Crystals of space group P6_3mc: band gaps

The table lists the band gaps of 6 crystals of space group P6_3mc, calculated with PBE in Elk 10.4.9. The structures used in these calculations had previously been relaxed with LDA. The mean atomic mass in the table is determined by the composition alone and is not an output of the calculations.

```
crystal	band gap (eV)	mean atomic mass (u)
NaMgP	0.965	26.09
MoSiC2	0.000	37.01
NaCdP	0.285	55.46
NaSnP	0.613	57.56
WSiC2	0.000	58.99
LiZnSb	0.500	64.69
```

The mean band gap is 0.621 eV over the 3 entries that contain sodium and 0.167 eV over all other entries. The band gap and the mean atomic mass show no systematic relation here.

Band gaps calculated with PBE are usually smaller than measured values.